A table of crystals that contain arsenic with their longitudinal speed of sound, transverse speed of sound and elastic constant C13

For 12 crystals that contain arsenic, the table gives the longitudinal speed of sound, transverse speed of sound and elastic constant C13. These are calculated values, obtained with PET-OMAD-S in UPET 0.3.1.

\begin{tabular}{lrrr}
\hline
crystal & longitudinal speed of sound (km/s) & transverse speed of sound (km/s) & C13 (GPa) \\
\hline
BaLiAs (P-6m2) & 3.68 & 2.1 & 17 \\
LiBeAs (P4/nmm) & 5.33 & 3.2 & 19 \\
BaAgAs (P-6m2) & 3.59 & 2.0 & 23 \\
Ga5Sb2As2P (R3m) & 4.41 & 2.5 & 31 \\
GaIn2As2P (P3m1) & 4.31 & 2.3 & 34 \\
In4As3P (I-42m) & 4.11 & 2.2 & 44 \\
GaAl3As4 (P-4m2) & 5.31 & 3.0 & 50 \\
Ga2BSbAs2 (I-4m2) & 4.76 & 2.6 & 52 \\
NiAs (NiAs type) & 5.02 & 2.3 & 111 \\
MoSiAs (P4/nmm) & 5.86 & 3.0 & 120 \\
NbAs (NiAs type) & 5.78 & 3.3 & 136 \\
MoAs (I4\_1md) & 5.60 & 2.8 & 145 \\
\hline
\end{tabular}

Crystals with a higher longitudinal speed of sound mostly have a higher elastic constant C13 as well. LiBeAs and In4As3P go against this. Although LiBeAs has the higher longitudinal speed of sound of the two (5.33 km/s and 4.11 km/s), its elastic constant C13 of 19 GPa is lower than the 44 GPa of In4As3P.